**Calculated volume per atom and elastic constant C44 of crystals that contain cobalt**

The volume per atom and elastic constant C44 of 17 crystals that contain cobalt were computed with MACE 0.3.16, using MACE-MPA-0, and are shown in the following table.

\begin{tabular}{lrr}
\hline
crystal & volume per atom (Å³) & C44 (GPa) \\
\hline
CoPd2IrGe2 (P4/nmm) & 15.070 & 16.77 \\
FeCoCuPb (F-43m) & 14.695 & 19.72 \\
InCo3CuAg (P3m1) & 13.904 & 20.53 \\
ZnCo2As (Heusler) & 12.159 & 40.58 \\
Co2PtSi6 (P-3m1) & 14.056 & 47.87 \\
Co3Cu3Sb2 (P-4m2) & 13.536 & 60.28 \\
CdCoO2 (P4/mmm) & 12.113 & 70.24 \\
MgFeCo2 (P4/mmm) & 12.726 & 93.26 \\
Fe5Co2Ni3 (P4/mmm) & 11.499 & 99.51 \\
Co2NiAg (P4/mmm) & 12.684 & 104.69 \\
Ta4Co7Ge6 (Im-3m) & 13.460 & 110.45 \\
MnCoP (P-62m) & 11.210 & 113.10 \\
NbCo2Ru (P4/mmm) & 13.084 & 131.68 \\
CrFe2Co2Ni7 (P-4m2) & 11.184 & 136.19 \\
Co3Mo (Cu3Au type) & 11.520 & 141.10 \\
TaNbCo6 (P4/mmm) & 12.180 & 147.05 \\
GaFeCo2 (Heusler) & 11.797 & 150.71 \\
\hline
\end{tabular}

There is a tendency for the elastic constant C44 to be lower when the volume per atom is larger. One exception is Ta4Co7Ge6. Its volume per atom is larger than that of ZnCo2As (13.460 Å³ against 12.159 Å³), and still its elastic constant C44, at 110.45 GPa, is higher than that of ZnCo2As, at 40.58 GPa. With a volume per atom of 12.159 Å³ for ZnCo2As and 12.180 Å³ for TaNbCo6, the two are almost equal in volume per atom. Their elastic constant C44, however, differs clearly: 40.58 GPa against 147.05 GPa. The volume per atom ranges from 11.184 Å³ for CrFe2Co2Ni7 to 15.070 Å³ for CoPd2IrGe2.